Calculated minimum direct gaps for crystals of space group Imm2

Calculated minimum direct gaps for 11 crystals of space group Imm2 are tabulated here. Method: HSE03, program: VASP. The crystal structures had been relaxed with r2SCAN before these calculations. Unlike the other columns, the mean atomic mass needs no calculation: the formula fixes it.

| crystal | mean atomic mass (u) | minimum direct gap (eV) |
|---|---|---|
| GaIn2Sb3 | 110.8 | 0.2 |
| ZnCdHgTe3 | 126.9 | 0.8 |
| Zn3CdHgSe5 | 90.4 | 1.3 |
| Al2InSb3 | 89.0 | 1.4 |
| Ga5As4P | 67.9 | 1.5 |
| Mg2Cd3O5 | 46.6 | 1.7 |
| Al3Ga2AsP4 | 41.9 | 2.1 |
| Mg4Cd3O7 | 39.0 | 2.4 |
| Mg5TeSeS3 | 42.4 | 2.7 |
| ZrHfTi2O8 | 41.1 | 3.8 |
| Zr2SiGeO8 | 34.3 | 3.9 |

The mean atomic mass tends to fall as the minimum direct gap rises, with some exceptions. Not every pair follows this. For ZnCdHgTe3 the minimum direct gap is 0.8 eV, for GaIn2Sb3 it is 0.2 eV, yet the mean atomic mass of ZnCdHgTe3, at 126.9 u, is higher than the 110.8 u of GaIn2Sb3. Averaged over the 4 crystals that contain oxygen, the minimum direct gap is 2.9 eV, against 1.4 eV for the remaining ones.